We calculated the band gap and effective hole mass for 14 crystals of three elements using HLE17 in VASP 6.6.1, and the results are gathered in the table. The geometries used here come from an earlier relaxation with HSE06, not with the method that produced the tabulated values. Keep in mind that the mean atomic mass is simply worked out from the formula and is not an output of the calculations.

```
crystal            mean atomic mass (u)  band gap (eV)  hole mass (mₑ)
ZnSiAs2 (I-42d)                      61          1.332             0.2
LaAuO2 (Pnnm)                        92          2.092             1.3
Au2MoO4 (spinel)                     79          1.830             2.8
TaNbO5 (Cm)                          51          3.020             1.4
HfPbN2 (P4/nmm)                     103          1.218             0.4
Zr3TiO8 (I-42m)                      37          3.429             1.9
Cs2PtCl6 (Fm-3m)                     75          2.404             5.3
Sc3Ga5N8 (I-4m2)                     37          2.676             1.7
SbNO (I2_12_12_1)                    51          1.661             5.0
ZnSiP2 (I-42d)                       39          2.341             0.4
Pb2TeSe (P4/mmm)                    155          0.908             0.2
CaHfN2 (P4/nmm)                      62          2.091             0.7
InAgS2 (I-42d)                       72          1.462             0.6
ScAgS2 (I-42d)                       54          2.311             1.6
```

The largest band gap in the table belongs to Zr3TiO8, at 3.429 eV. At the other end, Pb2TeSe has the smallest band gap, at 0.908 eV. By and large, the mean atomic mass and the band gap move in opposite directions here: where the mean atomic mass is higher, the band gap is usually smaller. Cs2PtCl6 runs against this trend. Its mean atomic mass is higher than that of SbNO (75 u against 51 u), yet its band gap is larger (2.404 eV against 1.661 eV).